# A table of density of states near the Fermi level and degree of spin polarisation near the Fermi level for crystals that contain platinum

Here we have 17 crystals that contain platinum. For each one the table gives the density of states near the Fermi level and degree of spin polarisation near the Fermi level. These are calculated values, from PBE runs in FLEUR MaX-R8.1.

| crystal | structure | DOS within 0.2 eV of the Fermi level (states/eV per atom) | degree of spin polarisation (%) |
|---|---|---|---|
| FeCo2Pt | Heusler | 1.38 | 79 |
| Fe5Ni3Pt2 | R-3m | 1.35 | 77 |
| Ni3Pt | C2/m | 1.64 | 69 |
| FeNi3Pt | I4mm | 1.31 | 67 |
| CoPt | R-3m | 1.07 | 66 |
| CoPdPt | I4mm | 0.96 | 63 |
| CoNiPt | Imm2 | 0.97 | 62 |
| Fe2Ni3Pt3 | Cmmm | 0.80 | 55 |
| Mn2FePt | P4/mmm | 0.90 | 51 |
| GaFe6Pt | P4/mmm | 0.87 | 44 |
| FeNi3PdPt3 | P-4m2 | 0.96 | 40 |
| MnPt | CsCl type | 0.55 | 38 |
| MnFeNi3Pt3 | P4mm | 0.72 | 36 |
| LuFePt | Imma | 0.70 | 35 |
| FePt3 | Cu3Au type | 1.06 | 35 |
| MnAlPtSn | F-43m | 0.56 | 30 |
| MnAlPt2 | Heusler | 0.50 | 17 |

Which crystal has the highest degree of spin polarisation near the Fermi level? It is FeCo2Pt, at 79 %. The lowest belongs to MnAlPt2, at 17 %. There is a trend here. As the degree of spin polarisation near the Fermi level goes up, the density of states near the Fermi level tends to go up too. Expect some exceptions.

The trend does not hold for every pair. Compare Fe2Ni3Pt3 with FePt3. The degree of spin polarisation near the Fermi level of Fe2Ni3Pt3 is 55 %, that of FePt3 is 35 %. But the density of states near the Fermi level of Fe2Ni3Pt3 is lower, at 0.80 states/eV per atom against 1.06 states/eV per atom. Look at the 5 crystals that contain manganese. On average their degree of spin polarisation near the Fermi level is 34 %. For all the others it is 58 %.